### Longitudinal speed of sound and density of states near the Fermi level in crystals of two elements

The longitudinal speed of sound and density of states near the Fermi level of 8 crystals of two elements were calculated with revPBE, using SIESTA, and are collected in the table. The mean atomic mass follows from the formula alone and was not calculated.

| crystal | longitudinal speed of sound (km/s) | mean atomic mass (u) | DOS within 0.2 eV of the Fermi level (states/eV per atom) |
|---|---|---|---|
| LaHg (CsCl type) | 2.9 | 169.75 | 1.4 |
| MnPt3 (Cu3Au type) | 4.2 | 160.04 | 0.8 |
| HfRu (CsCl type) | 4.9 | 139.78 | 0.2 |
| Pd3Pt (Cu3Au type) | 4.2 | 128.59 | 2.0 |
| HfC (rock salt) | 6.2 | 95.25 | 0.1 |
| GaRu (CsCl type) | 5.4 | 85.40 | 1.0 |
| TiRu (CsCl type) | 6.5 | 74.47 | 0.3 |
| RuSi (CsCl type) | 6.6 | 64.58 | 0.1 |

For the majority of entries, a higher mean atomic mass is accompanied by a lower longitudinal speed of sound. Comparing HfRu with Pd3Pt gives a counterexample. The mean atomic mass of HfRu (139.78 u) exceeds that of Pd3Pt (128.59 u), while the longitudinal speed of sound of HfRu (4.9 km/s) is higher than that of Pd3Pt (4.2 km/s). The lowest longitudinal speed of sound in the table is that of LaHg (2.9 km/s), and the highest longitudinal speed of sound is that of RuSi (6.6 km/s).